Below are transverse speed of sound and Poisson's ratio for 12 crystals that contain gold. They come from calculations with PET-MAD-S 1.6, carried out in UPET.

```
crystal	structure	transverse speed of sound (km/s)	Poisson's ratio
InAuS3	Cc	1.7	0.229
AuPd3	Cu3Au type	1.7	0.388
AlAuS3	Cc	2.3	0.224
InAuSn2	P4/mmm	1.0	0.428
Ca2AuN	R3m	2.3	0.281
Sr2AuP	Heusler	2.1	0.250
LuAu	CsCl type	1.5	0.354
Au3Pb	Pmmn	0.9	0.414
CuAu3Sn4	P-3m1	1.4	0.374
KNaAu4	P6_3mc	1.5	0.339
Ag3Au3Sn2	Pmm2	1.1	0.412
CsRb3Au4	Im-3m	1.1	0.248
```

- Of all entries, InAuSn2 shows the highest Poisson's ratio (0.428) and AlAuS3 the lowest (0.224).
- Broadly, a higher Poisson's ratio comes with a lower transverse speed of sound in this table, although the pattern is not strict.
- For AuPd3 and CsRb3Au4 the order is different: AuPd3 has the higher Poisson's ratio (0.388 versus 0.248), while its transverse speed of sound (1.7 km/s) is higher than that of CsRb3Au4 (1.1 km/s).
- For the 3 entries that contain tin, the mean Poisson's ratio is 0.405. The remaining entries give 0.303.